Here we collect 12 crystals that contain zirconium and their maximum zone-centre phonon frequency without LO shift and minimum optical phonon frequency. Every value was calculated with PET-OMat-S, using UPET.

| crystal | structure | max. phonon at Γ, no LO shift (cm⁻¹) | min. optical phonon at Γ (cm⁻¹) |
|---|---|---|---|
| ZrO2 | P4_2/mnm | 744.6 | 76.6 |
| ZrNbCN | I4_1md | 603.3 | 132.2 |
| ZrRu5N6 | P-3m1 | 591.1 | -231.4 |
| Zr3Al2W3C4 | P3m1 | 582.9 | 52.6 |
| ZrTi3N2 | Amm2 | 567.5 | -44.0 |
| ZrNi7Si8 | Cmmm | 384.6 | -106.5 |
| ZrCo6PtGe5 | P-6m2 | 346.2 | -95.2 |
| ZrSi | Cmmm | 338.5 | 123.2 |
| ZrHfSiGe | Pmmm | 329.6 | 86.2 |
| ZrNiSi2Ge2 | F222 | 305.1 | -65.1 |
| ZrWSe4 | P4/mmm | 213.8 | 48.3 |
| Zr3Sn | Fm-3m | 175.6 | 122.1 |

The minimum optical phonon frequency ranges from -231.4 cm⁻¹ for ZrRu5N6 up to 132.2 cm⁻¹ for ZrNbCN. The maximum zone-centre phonon frequency without LO shift and the minimum optical phonon frequency show no obvious trend against each other in this set. Compare ZrRu5N6 and Zr3Al2W3C4. Their maximum zone-centre phonon frequencies without LO shift are close, 591.1 cm⁻¹ and 582.9 cm⁻¹, while their minimum optical phonon frequencies are clearly apart, -231.4 cm⁻¹ and 52.6 cm⁻¹. If you see a negative frequency in the phonon table, that is an imaginary mode, and it means the structure is not stable in the form given here.